**Table of density and Poisson's ratio for crystals of four elements**

The table below lists the density and Poisson's ratio of 13 crystals of four elements, all calculated with PBEsol in the unnamed code.

| crystal | density (g/cm³) | Poisson's ratio |
|---|---|---|
| TiNbAsC (P4/mmm) | 6.8 | 0.2640 |
| Cs2InCuO2 (C2/m) | 4.4 | 0.3333 |
| HfTi2WO8 (Pmm2) | 4.7 | 0.3638 |
| K5NaMnCl8 (Immm) | 2.1 | 0.2720 |
| TaNbIn2O8 (P2) | 7.2 | 0.3306 |
| Mg2TiSiO6 (R3) | 3.9 | 0.2683 |
| SiGeSn2O8 (Cmmm) | 6.2 | 0.2797 |
| Zn3TeSeS (Imm2) | 5.2 | 0.3053 |
| AlIn3P3N (P3m1) | 4.6 | 0.3129 |
| AlGaInP3 (Imm2) | 3.9 | 0.2742 |
| AgAuPd2Sn2 (P-3m1) | 11.9 | 0.4104 |
| TiNbWSi6 (P2) | 6.6 | 0.1852 |
| Ta2Nb2VN5 (P-6m2) | 10.8 | 0.2185 |

There is no clear trend linking density and Poisson's ratio among these crystals. The 4 crystals that contain niobium have a mean density of 7.8 g/cm³, compared with 5.2 g/cm³ for the rest.